Calculations with MACE-MPA-0 in MACE gave the estimated Vickers hardness, elastic constant C12, elastic constant C44 and elastic constant C11 listed here. The table holds 6 elemental crystals.

<table>
<tr><th>crystal</th><th>structure</th><th>estimated Vickers hardness (GPa)</th><th>C12 (GPa)</th><th>C44 (GPa)</th><th>C11 (GPa)</th></tr>
<tr><td>Sn</td><td>diamond</td><td>1.6</td><td>30.2</td><td>12.10</td><td>48.1</td></tr>
<tr><td>Sn</td><td>P6_3/mmc</td><td>2.4</td><td>30.8</td><td>16.65</td><td>54.3</td></tr>
<tr><td>Ge</td><td>diamond</td><td>6.4</td><td>54.0</td><td>54.56</td><td>112.2</td></tr>
<tr><td>Si</td><td>P6_3/mmc</td><td>8.0</td><td>58.1</td><td>43.54</td><td>158.6</td></tr>
<tr><td>Si</td><td>diamond</td><td>7.4</td><td>65.9</td><td>67.38</td><td>127.3</td></tr>
<tr><td>C</td><td>diamond</td><td>60.6</td><td>169.2</td><td>505.32</td><td>738.1</td></tr>
</table>

The ranking by estimated Vickers hardness follows the ranking by elastic constant C11 exactly. No crystal is out of place.